Calculated phonon-limited hole mobility at 300 K and lattice parameter c for crystals of space group P3m1 that contain sulfur

For 7 crystals of space group P3m1 that contain sulfur, the phonon-limited hole mobility at 300 K and lattice parameter c given here come from r2SCAN calculations run in VASP. Mobilities combine HSE06 bands (VASP) with GGA electron–phonon couplings (Quantum ESPRESSO).

| crystal | hole mobility at 300 K (cm²/(V s)) | c (Å) |
|---|---|---|
| MgSnPbS3 | 214 | 9.99 |
| Zn3Se2S | 76 | 9.65 |
| Zn2BeSeS2 | 69 | 9.26 |
| Zn2CdSeS2 | 48 | 9.92 |
| MgZn2SeS2 | 40 | 9.65 |
| MgCdSnS3 | 29 | 9.62 |
| YAgS2 | 14 | 6.63 |

The phonon-limited hole mobility at 300 K of MgSnPbS3, 214 cm²/(V s), is the highest phonon-limited hole mobility at 300 K listed, while that of YAgS2, 14 cm²/(V s), is the lowest phonon-limited hole mobility at 300 K. A higher phonon-limited hole mobility at 300 K generally goes with a larger lattice parameter c across these crystals. Zn2BeSeS2 and MgZn2SeS2 go against this tendency: Zn2BeSeS2 has the higher phonon-limited hole mobility at 300 K (69 cm²/(V s) against 40 cm²/(V s)), yet its lattice parameter c is smaller (9.26 Å against 9.65 Å).